### Crystals that contain indium: bulk modulus and maximum zone-centre phonon frequency without LO shift

Below are 8 crystals that contain indium with their bulk modulus and maximum zone-centre phonon frequency without LO shift. All values come from PBEsol calculations run in VASP 6.6.1.

| crystal | structure | bulk modulus (GPa) | max. phonon at Γ, no LO shift (cm⁻¹) |
|---|---|---|---|
| Al4InN5 | R-3m | 242 | 786 |
| Sc3In2N5 | C2/m | 202 | 587 |
| InBi2N3 | P-3m1 | 147 | 426 |
| InBP2 | P-4m2 | 101 | 637 |
| LiInO | P4/mmm | 78 | 368 |
| InAuSn | P4/nmm | 73 | 144 |
| AlGaInSb3 | P3m1 | 48 | 314 |
| BaIn2 | P4/nmm | 29 | 129 |

The highest bulk modulus in the table belongs to Al4InN5 (242 GPa), the lowest to BaIn2 (29 GPa). There is a general tendency for the maximum zone-centre phonon frequency without LO shift to be higher in crystals where the bulk modulus is higher. The tendency does not hold for Sc3In2N5 and InBP2. With a bulk modulus of 202 GPa against 101 GPa, Sc3In2N5 still has a maximum zone-centre phonon frequency without LO shift of 587 cm⁻¹, which is lower than the 637 cm⁻¹ of InBP2. Among the 3 crystals that contain nitrogen, the bulk modulus averages 197 GPa. The other crystals average 66 GPa.